Using GPAW 26.7.0 with LDA, I calculated the ionisation energy, surface energy and electron affinity of 10 films that contain selenium, as listed below.

| crystal | crystal structure | film | ionisation energy (eV) | surface energy (J/m²) | electron affinity (eV) |
|---|---|---|---|---|---|
| Mg2SeS(11-20) | R3m | 14.2 Å | 6.39 | 0.623 | 3.601 |
| BeSe(110) | zinc blende | 9.0 Å | 6.11 | 0.742 | 4.092 |
| LiBSe2(11-20) | P3m1 | 5.3 Å | 5.23 | 0.064 | 4.221 |
| Pb2SeS(11-20) | R3m | 4.2 Å | 5.01 | 0.345 | 3.489 |
| PdPtSe2S2(001) | P2_1/c | 8.4 Å | 5.00 | 0.717 | 4.940 |
| Sc2GeTe2Se2(100) | Imm2 | 5.6 Å | 4.85 | 0.295 | 4.364 |
| Ge2Sb2Se5(010) | Cm | 8.4 Å | 4.80 | 0.328 | 4.736 |
| Sb4Te3Se3(010) | Cm | 6.2 Å | 4.79 | 0.456 | 4.509 |
| TlBiTeSe(11-20) | R3m | 6.5 Å | 4.52 | 0.561 | 4.439 |
| K2Se3(110) | Cmc2_1 | 6.0 Å | 4.40 | 0.293 | 3.077 |

In terms of electron affinity, PdPtSe2S2(001) was at the top with 4.940 eV and K2Se3(110) at the bottom with 3.077 eV. In this table the electron affinity and the surface energy showed no clear relation.